The formation energy, density and volume per atom of crystals of space group Cmcm

This table contains the formation energy, density and volume per atom of 15 crystals of space group Cmcm. All values were obtained from calculations with PBE in VASP 6.6.1.

| crystal | formation energy (eV/atom) | density (g/cm³) | volume per atom (Å³) |
|---|---|---|---|
| Ag2AuAs | 0.032 | 9.64 | 21.0 |
| Co4Pd | 0.024 | 9.59 | 11.8 |
| AgAu2 | -0.051 | 15.54 | 17.9 |
| FeNi2 | -0.064 | 8.58 | 11.2 |
| Ru2Re | -0.067 | 15.23 | 14.1 |
| K4P3 | -0.396 | 1.91 | 31.0 |
| HfNi | -0.518 | 12.10 | 16.3 |
| TiCo2Mo2Si3 | -0.575 | 6.93 | 13.2 |
| Al2CoNi | -0.611 | 5.99 | 11.9 |
| LaBiTe3 | -0.760 | 6.64 | 36.5 |
| RbAuSe | -0.764 | 5.62 | 35.6 |
| AlCl3 | -1.384 | 2.26 | 24.5 |
| Cd2SnF6 | -2.192 | 5.72 | 14.8 |
| MgTi2O4 | -2.823 | 4.38 | 10.0 |
| Y3TaO7 | -3.436 | 6.29 | 13.4 |

The formation energy ranges from -3.436 eV/atom for Y3TaO7 to 0.032 eV/atom for Ag2AuAs. As a general tendency, rather than a rule, the crystals with a higher formation energy are also those with a higher density. Compared with Y3TaO7, K4P3 has the higher formation energy (-0.396 eV/atom against -3.436 eV/atom) and nevertheless the lower density (1.91 g/cm³ against 6.29 g/cm³), contrary to the tendency.